### Notes on sheets that contain tin: effective hole mass and mean nearest-neighbour distance

The table lists 13 sheets that contain tin with their effective hole mass and mean nearest-neighbour distance. All values were calculated with PBE+D3(BJ) in VASP.

| crystal | form | hole mass (mₑ) | mean nearest-neighbour distance (Å) |
|---|---|---|---|
| SnSe2 | 5 layers | 1.11 | 2.7309 |
| PtSnS4 | 3 layers | 0.90 | 2.4271 |
| Pt3SnS8 | single layer | 0.65 | 2.4098 |
| Sn5SeS9 | 2 layers | 0.46 | 2.5868 |
| PtSnSe2S2 | 2 layers | 0.46 | 2.4815 |
| Sn3Se2S4 | single layer | 0.45 | 2.6143 |
| SnSeS | 5 layers | 0.45 | 2.6422 |
| Sn3SeS5 | single layer | 0.44 | 2.5958 |
| Sn4SeS7 | single layer | 0.44 | 2.5910 |
| Sn5Se3S7 | single layer | 0.39 | 2.6062 |
| Hf2Sn2Se5S3 | 2 layers | 0.34 | 2.6156 |
| TiSn2S6 | single layer | 0.31 | 2.5037 |
| CdSnS2 | single layer | 0.28 | 2.5513 |

The mean nearest-neighbour distance reaches its maximum for SnSe2 and its minimum for Pt3SnS8. The two values are 2.7309 Å and 2.4098 Å. The table gives no sign of a clear link between the mean nearest-neighbour distance and the effective hole mass.